FLEUR calculations at the LDA (VWN) level were carried out for 14 crystals of space group R-3c that contain oxygen, and the resulting band gaps are tabulated below. The calculations were performed on structures previously relaxed at the PBE level. Unlike the other values, the mean atomic mass follows from the chemical formula.

<table>
<tr><th>crystal</th><th>band gap (eV)</th><th>mean atomic mass (u)</th></tr>
<tr><td>Al2O3</td><td>5.8</td><td>20.4</td></tr>
<tr><td>LiNbO3</td><td>2.4</td><td>29.6</td></tr>
<tr><td>YAlO3</td><td>5.0</td><td>32.8</td></tr>
<tr><td>LaAlO3</td><td>3.9</td><td>42.8</td></tr>
<tr><td>TeO3</td><td>1.1</td><td>43.9</td></tr>
<tr><td>Y2O3</td><td>4.3</td><td>45.2</td></tr>
<tr><td>GaInO3</td><td>1.1</td><td>46.5</td></tr>
<tr><td>LiTaO3</td><td>3.1</td><td>47.2</td></tr>
<tr><td>LaCoO3</td><td>0.0</td><td>49.2</td></tr>
<tr><td>LiBiO3</td><td>0.5</td><td>52.8</td></tr>
<tr><td>In2O3</td><td>0.8</td><td>55.5</td></tr>
<tr><td>WO3</td><td>0.6</td><td>58.0</td></tr>
<tr><td>LaRhO3</td><td>0.6</td><td>58.0</td></tr>
<tr><td>GaBiO3</td><td>2.3</td><td>65.3</td></tr>
</table>

The largest band gap in the table is found for Al2O3 (5.8 eV), the smallest for LaCoO3 (0.0 eV). Where the band gap is larger, the mean atomic mass is, as a rule, lower. This tendency is not followed by GaBiO3 and LaCoO3. Although GaBiO3 has the larger band gap (2.3 eV against 0.0 eV), its mean atomic mass is higher (65.3 u against 49.2 u). When the 3 crystals that contain aluminium are taken separately, their mean band gap is 4.9 eV, against 1.5 eV for all others.